**Calculated electron affinity and band gap for films with (110) faces that contain oxygen**

The table below lists the electron affinity and band gap of 9 films with (110) faces that contain oxygen, all calculated with PBEsol in VASP 6.6.1.

| crystal | crystal structure | film | electron affinity (eV) | band gap (eV) |
|---|---|---|---|---|
| Y2Si2O7(110) | C2/m | 10.7 Å | 2.086 | 4.3 |
| Li2GeO3(110) | Cmc2_1 | 4.8 Å | 2.505 | 3.4 |
| MgO(110) | rock salt | 10.4 Å | 2.578 | 2.1 |
| Zr3Hf2O10(110) | – | 7 Å, Hf at the surface | 2.590 | 3.4 |
| MgWO4(110) | I4_1/amd | 4.8 Å | 3.830 | 3.6 |
| LiInO2(110) | I4_1/amd | 6.1 Å | 3.857 | 1.7 |
| Cd2As2O7(110) | C2/m | 10.9 Å | 5.356 | 1.9 |
| NbBO4(110) | I4_1/amd | 4.4 Å | 5.360 | 2.5 |
| SnO2(110) | rutile | 6.7 Å | 6.602 | 1.2 |

Of all the entries, Y2Si2O7(110) comes out with the largest band gap (4.3 eV) and SnO2(110) with the smallest band gap (1.2 eV). A larger band gap tends to go with a smaller electron affinity, although not in every case. This does not hold for MgWO4(110) and MgO(110). The band gap of MgWO4(110) is larger (3.6 eV against 2.1 eV), but its electron affinity of 3.830 eV is larger than the 2.578 eV of MgO(110).